**Volume per atom and density of crystals that contain titanium**

Table of volume per atom and density, calculated with PBEsol+D3(BJ) in GPAW, covering 9 crystals that contain titanium. The mean atomic mass is not a calculated result but follows from the formula.

| crystal | structure | mean atomic mass (u) | volume per atom (Å³) | density (g/cm³) |
|---|---|---|---|---|
| TiAl | WC type | 37.4 | 15.5 | 4.0 |
| Ti3Pt | Pm-3n | 84.7 | 14.8 | 9.5 |
| TiAl3 | Cu3Au type | 32.2 | 14.8 | 3.6 |
| Ti3Ta | Fm-3m | 81.1 | 15.9 | 8.5 |
| TiAu | CsCl type | 122.4 | 16.1 | 12.6 |
| TiPd | CsCl type | 77.1 | 14.8 | 8.6 |
| TiAu | WC type | 122.4 | 15.9 | 12.8 |
| Ti2O | CdI2 type | 37.2 | 11.6 | 5.3 |
| TiO | Pm-3m | 31.9 | 10.8 | 4.9 |

The largest volume per atom in the table is that of TiAu (CsCl type) (16.1 Å³), the smallest that of TiO (10.8 Å³). On the whole, crystals with a higher mean atomic mass also have a larger volume per atom, though not without exception.

Compare Ti3Pt with TiAl: Ti3Pt has the higher mean atomic mass (84.7 u against 37.4 u) but the smaller volume per atom (14.8 Å³ against 15.5 Å³). The mean atomic mass hardly differs between TiAl (37.4 u) and Ti2O (37.2 u), yet the volume per atom does: 15.5 Å³ against 11.6 Å³.